For 8 crystals of space group Fm-3m that contain tin, I calculated the mean nearest-neighbour distance and elastic constant C44 with PBEsol as implemented in VASP 6.6.1. The results are collected in the following table.

```
crystal    mean nearest-neighbour distance (Å)  C44 (GPa)
Ti2SnPbO6                               2.1178       95.2
Ba2RuSnO6                               2.1864       86.4
Sr2ZrSnO6                               2.2124       77.6
Sr6SnO8                                 2.3463       50.0
K2SnCl6                                 2.6793        9.4
Rb2SnCl6                                2.6950        8.6
Ag3Sn                                   2.8769       48.9
Au3Sn                                   2.8965       23.8
```

I obtain the largest mean nearest-neighbour distance for Au3Sn, with 2.8965 Å, and the smallest for Ti2SnPbO6, with 2.1178 Å. Looking at the mean nearest-neighbour distances and elastic constants C44 together, a larger mean nearest-neighbour distance is mostly accompanied by a lower elastic constant C44. The tendency does not hold for Ag3Sn and K2SnCl6. The mean nearest-neighbour distance of Ag3Sn is larger (2.8769 Å, against 2.6793 Å for K2SnCl6). Its elastic constant C44 is higher (48.9 GPa, against 9.4 GPa).